Let us work through a set of 14 films that contain aluminium. Their work function and density of states near the Fermi level were calculated with SIESTA at the PBE level and are listed below. A relaxation with PBEsol provided the crystal structures for these calculations.

| crystal | crystal structure | film | work function (eV) | DOS within 0.2 eV of the Fermi level (states/eV per atom) |
|---|---|---|---|---|
| Li5Al4(10-10) | P-3m1 | 11.5 Å | 3.09 | 0.29 |
| AlInCu(110) | Fmmm | 8.8 Å | 3.75 | 0.37 |
| AlIr(110) | CsCl type | 8.5 Å | 4.92 | 0.41 |
| Al5Ga(100) | C2/m | 6.0 Å | 4.21 | 0.41 |
| Ta2AlC(11-20) | R-3m | 6.2 Å | 3.35 | 0.51 |
| Ta2AlGa(110) | Pmmm | 9.3 Å | 4.55 | 0.58 |
| Al3Co2(100) | C2/m | 3.7 Å | 3.74 | 0.61 |
| Zr2AlC(11-20) | P6_3/mmc | 8.2 Å | 2.39 | 0.72 |
| TiAl(010) | C2/m | 10.2 Å | 3.09 | 0.73 |
| TiAl2(100) | Cmmm | 7.8 Å | 3.93 | 0.74 |
| Ti2AlCo2Ir(010) | Amm2 | 5.6 Å | 4.01 | 0.91 |
| Mn2ZnAl(110) | P4/mmm | 3.8 Å | 4.09 | 0.96 |
| Nb2Al3Ni3(100) | – | 8 Å, Ni at the surface | 3.94 | 1.06 |
| Ti2AlGa(110) | Pmmm | 6.9 Å | 4.06 | 1.13 |

There is no obvious tendency linking work function and density of states near the Fermi level among these crystals. Of all the crystals listed, AlIr(110) has the largest work function, 4.92 eV, while Zr2AlC(11-20) has the smallest, 2.39 eV.